### Substitution energy and distance to the site's neighbours of point defects in crystals that contain tungsten

The values of substitution energy and distance to the site's neighbours shown here for 7 point defects in crystals that contain tungsten were obtained from calculations with rev-vdW-DF2, run in VASP 6.6.1.

```
crystal,crystal structure,defect,substitution energy (eV),mean distance to neighbours (Å)
NbWTeS3,P3m1,"Bi-doped, +0.8% biaxial strain in the (0001) plane, cell of 24 atoms",1.30,2.96
WMoTe2S2,P3m1,"V-doped, cell of 24 atoms",-0.65,2.53
TaWS4,P-6m2,"La-doped, cell of 24 atoms",2.11,2.69
ZrWTe2Se2,P3m1,"Ga-doped, cell of 24 atoms",1.91,2.77
WMoTe3Se,P3m1,"Cl-doped, cell of 24 atoms",0.57,2.55
W2TeSe2S,P3m1,"As-doped, cell of 24 atoms",1.23,2.55
TaWTeSe3,P3m1,"Fe-doped, cell of 24 atoms",1.12,2.56
```

Of all the entries, La-doped TaWS4 reaches the highest substitution energy and V-doped WMoTe2S2 the lowest, with 2.11 eV and -0.65 eV respectively. Crystals with a higher substitution energy tend to have a larger distance to the site's neighbours as well, though not in every case. The comparison of La-doped TaWS4 with Bi-doped NbWTeS3 runs against the tendency: the substitution energy of La-doped TaWS4 is higher (2.11 eV against 1.30 eV), whereas its distance to the site's neighbours is smaller (2.69 Å against 2.96 Å). The defect energies are given for neutral defects, with atoms exchanged with the pure elements.